For 16 crystals of space group Pmm2, band gaps were computed using GLLB-SC in GPAW 26.7.0, and the results are collected below. The crystal structures were relaxed beforehand with PBEsol. The mean atomic mass is not a calculated result. It follows directly from the formula.

```
crystal        band gap (eV)  mean atomic mass (u)
BaSrTi2O6               3.88                 41.67
CaTi2PbO6               4.22                 43.90
SrTi2PbO6               3.68                 48.65
Ba2ZrTiO6               4.54                 50.97
BaTi2PbO6               3.31                 53.63
AlInAsP                 2.08                 61.92
CaMgAsI                 2.85                 66.55
Ga3AlAs4                1.50                 66.98
Zn6Te2SeS3              2.10                 68.55
BeCd2HgS4               2.08                 70.33
AlInSbP                 0.75                 73.63
HfSnPb2O6               4.35                 80.76
Li2HfPbSe4              1.09                 89.43
Zn2BeHgTe2Se2           0.92                 94.19
Cd3TeSeS                1.21                 95.98
BeCd2HgTe4              1.29                118.10
```

Of all entries, Ba2ZrTiO6 has the largest band gap (4.54 eV) and AlInSbP the smallest (0.75 eV). Broadly, where the mean atomic mass is higher, the band gap is smaller. Compare HfSnPb2O6 with AlInAsP. The mean atomic mass of HfSnPb2O6 is 80.76 u, that of AlInAsP 61.92 u, and yet the band gap of HfSnPb2O6 (4.35 eV) is larger than that of AlInAsP (2.08 eV). Mean band gap: 4.00 eV for the 6 crystals that contain oxygen, 1.59 eV for all others.